The minimum optical phonon frequency, maximum zone-centre phonon frequency without LO shift, formation energy and volume per atom shown here for 18 crystals of space group R32 that contain tin were obtained by calculation, with MACE-MPA-0 as the method and MACE as the program.

| crystal | min. optical phonon at Γ (cm⁻¹) | max. phonon at Γ, no LO shift (cm⁻¹) | formation energy (eV/atom) | volume per atom (Å³) |
|---|---|---|---|---|
| MgAl2SnO6 | -223.2 | 705.2 | -2.518 | 9.878 |
| SrAl2SnO6 | -230.0 | 752.5 | -2.544 | 10.876 |
| Al2SnPbO6 | -206.0 | 725.8 | -2.109 | 11.052 |
| SnSiO3 | -65.1 | 730.3 | -1.775 | 11.504 |
| ZnSnO3 | 85.5 | 630.1 | -1.661 | 11.843 |
| CaRu2SnO6 | -175.9 | 542.0 | -1.484 | 11.909 |
| Ni5Sn | 95.4 | 259.5 | -0.062 | 12.250 |
| CdSnO3 | 75.0 | 600.5 | -1.548 | 13.371 |
| SrSc2SnO6 | -175.8 | 703.0 | -2.818 | 13.445 |
| Sc2SnPbO6 | -173.9 | 676.4 | -2.418 | 13.545 |
| Cu5Sn | 79.2 | 219.6 | 0.018 | 13.604 |
| SrLu2SnO6 | -176.8 | 662.4 | -2.844 | 14.787 |
| Pd5Sn | 60.7 | 188.6 | -0.334 | 16.207 |
| SnPbBi2O6 | -115.6 | 557.3 | -1.258 | 17.543 |
| SrLa2SnO6 | -117.9 | 602.7 | -2.712 | 18.405 |
| Ta3Nb3Sn2 | 60.8 | 141.2 | -0.133 | 18.702 |
| Au5Sn | 29.1 | 120.2 | -0.032 | 19.008 |
| In5Sn | 18.6 | 94.2 | 0.012 | 27.441 |

If we compare the formation energy with the maximum zone-centre phonon frequency without LO shift, the one generally rises as the other falls, though not in every case. One exception is SnSiO3 compared with SrLu2SnO6. Although the formation energy of SnSiO3 is higher, at -1.775 eV/atom against -2.844 eV/atom, its maximum zone-centre phonon frequency without LO shift of 730.3 cm⁻¹ is higher than the 662.4 cm⁻¹ of SrLu2SnO6.

Al2SnPbO6 and SrLa2SnO6 also fail to follow the pattern. The values -2.109 eV/atom and -2.712 eV/atom give Al2SnPbO6 the higher formation energy, but Al2SnPbO6 reaches a maximum zone-centre phonon frequency without LO shift of 725.8 cm⁻¹, which is higher than the 602.7 cm⁻¹ of SrLa2SnO6. Of all the crystals listed, Cu5Sn has the highest formation energy (0.018 eV/atom) and SrLu2SnO6 the lowest (-2.844 eV/atom). The mean formation energy is -2.141 eV/atom for the 12 crystals that contain oxygen and -0.089 eV/atom for all the others.

Any negative frequency listed below represents an imaginary one. So wherever such a value appears, the structure is not stable in the form considered.